Crystals that contain gallium: mean nearest-neighbour distance, density and density of states near the Fermi level

We calculated the mean nearest-neighbour distance, density and density of states near the Fermi level of 10 crystals that contain gallium with r2SCAN+D3(BJ) in VASP, and the results are listed below.

| crystal | structure | mean nearest-neighbour distance (Å) | density (g/cm³) | DOS within 0.2 eV of the Fermi level (states/eV per atom) |
|---|---|---|---|---|
| GaBiSb2Te6 | R3m | 2.978 | 6.74 | 0.1 |
| Ga2InBi2Sb | P3m1 | 2.721 | 6.72 | 0.0 |
| GaTlTeSe | P-3m1 | 2.642 | 6.59 | 0.1 |
| GaInSe2 | P4/mmm | 2.817 | 6.30 | 0.4 |
| Ga2SbAsN2 | P3m1 | 2.135 | 5.93 | 0.1 |
| ZnGa2GeO6 | P-6m2 | 1.873 | 5.81 | 0.1 |
| Ga2CdSiO6 | P-6m2 | 1.864 | 5.43 | 0.1 |
| GaS | NiAs type | 2.610 | 4.79 | 0.3 |
| GaTe | zinc blende | 2.818 | 4.76 | 0.9 |
| NaGaTeSe | P-6m2 | 2.634 | 4.00 | 0.8 |

On the whole, crystals with a higher density of states near the Fermi level have a lower density, though not every pair follows this. GaInSe2 goes against this: its density of states near the Fermi level is higher than that of Ga2CdSiO6 (0.4 states/eV per atom against 0.1 states/eV per atom), yet its density is higher (6.30 g/cm³ against 5.43 g/cm³). The density of states near the Fermi level ranges from 0.0 states/eV per atom for Ga2InBi2Sb up to 0.9 states/eV per atom for GaTe. On average, the density of states near the Fermi level is 0.1 states/eV per atom for the 3 crystals that contain antimony and 0.4 states/eV per atom for the rest.